## Table of outward shift of the neighbours and maximum shift of a host atom for point defects in crystals that contain magnesium

In this experiment the outward shift of the neighbours and maximum shift of a host atom of 10 point defects in crystals that contain magnesium were computed with PBEsol, and Quantum ESPRESSO was used for all runs. The table collects the results.

```
crystal,crystal structure,defect,mean outward shift of neighbours (Å),max. shift of a host atom (Å)
KMgH3,cubic perovskite,"Mg vacancy, cell of 39 atoms",0.125,0.125
MgMnTe2,P3m1,"Mn-on-Mg antisite (site 3 of 3), cell of 36 atoms",-0.075,0.080
Mg2SiGeO6,R3,"Ge-on-Si antisite, cell of 40 atoms",0.084,0.100
Mg3Sn,Cu3Au type,"Mg-on-Sn antisite, cell of 32 atoms",0.019,0.020
MgSb2O6,P4_2/mnm,"Sb vacancy, cell of 35 atoms",0.077,0.108
MgZn2Cd3O6,P3m1,"Cd-on-Zn antisite (site 1 of 2), cell of 36 atoms",0.184,0.214
Mg5Pb,R32,"Mg vacancy (next to 9 Mg and 3 Pb), cell of 23 atoms",-0.026,0.057
LaMgNi4,F-43m,"La vacancy, cell of 23 atoms",-0.159,0.732
LiMgBi,half-Heusler,"Bi vacancy, cell of 23 atoms",-0.055,0.224
MgSe,rock salt,"Mg vacancy, cell of 31 atoms",0.053,0.053
```

For this set of crystals, knowing the outward shift of the neighbours says little about the maximum shift of a host atom. The largest maximum shift of a host atom in this set belongs to the La vacancy in LaMgNi4 (0.732 Å) and the smallest to the Mg-on-Sn antisite in Mg3Sn (0.020 Å).